In this section we turn to 9 crystals that contain zinc, whose shear modulus, formation energy and bulk modulus were calculated with PET-OMat-S+D3(BJ) using UPET 0.3.1 and are set out in the table below.

```
crystal     structure  shear modulus (GPa)  formation energy (eV/atom)  bulk modulus (GPa)
Zn2SeS          P-4m2                   31                      -0.757                  69
Zn2Cd2SeS3       Fmm2                   23                      -0.716                  64
ZnInCuSe3          Cm                   22                      -0.459                  60
Zn3HgSe4         P3m1                   22                      -0.505                  57
Zn2Cd2Se3S       Fmm2                   21                      -0.631                  58
MgZn2CdSe4       P3m1                   19                      -0.750                  55
Zn3HgTe4         P3m1                   18                      -0.293                  45
Zn2HgTe3         P3m1                   17                      -0.267                  44
ZnHg3Se4           Cm                   14                      -0.260                  48
```

Among these crystals the formation energy is highest for ZnHg3Se4, at -0.260 eV/atom, and lowest for Zn2SeS, at -0.757 eV/atom. A tendency can be seen between the two properties, in that a higher shear modulus usually comes with a lower formation energy.

Compare ZnInCuSe3 and MgZn2CdSe4. Although the shear modulus of ZnInCuSe3 is higher (22 GPa against 19 GPa), its formation energy (-0.459 eV/atom) is higher than the -0.750 eV/atom of MgZn2CdSe4. Grouping the crystals shows a mean formation energy of -0.331 eV/atom for the 4 that contain mercury, set against -0.663 eV/atom for all the others.